I ran PBE0@PBE calculations in GPAW for 8 crystals of space group R3 and collected their minimum direct gaps in the table below. Structure relaxation was done earlier, with PBEsol. The mean atomic mass needs no calculation beyond the formula itself.

| crystal | mean atomic mass (u) | minimum direct gap (eV) |
|---|---|---|
| Al3GaO6 | 25 | 7.439 |
| LuAlGa2O6 | 44 | 5.981 |
| Si3Ge3N8 | 30 | 5.416 |
| Zr3Ge3N8 | 43 | 4.239 |
| Al3GaS6 | 34 | 3.820 |
| MgZn5O6 | 37 | 3.718 |
| Al3GaSe6 | 62 | 2.286 |
| KLiTaNbS6 | 51 | 2.109 |

Sorting by mean atomic mass roughly reverses the order by minimum direct gap, since higher mean atomic masses tend to come with smaller minimum direct gaps. An exception is LuAlGa2O6: its mean atomic mass is higher than that of Al3GaS6 (44 u against 34 u), yet its minimum direct gap is larger (5.981 eV against 3.820 eV). Going down the group in the series Al3GaO6 7.439 eV, Al3GaS6 3.820 eV, Al3GaSe6 2.286 eV, the minimum direct gap falls at every step.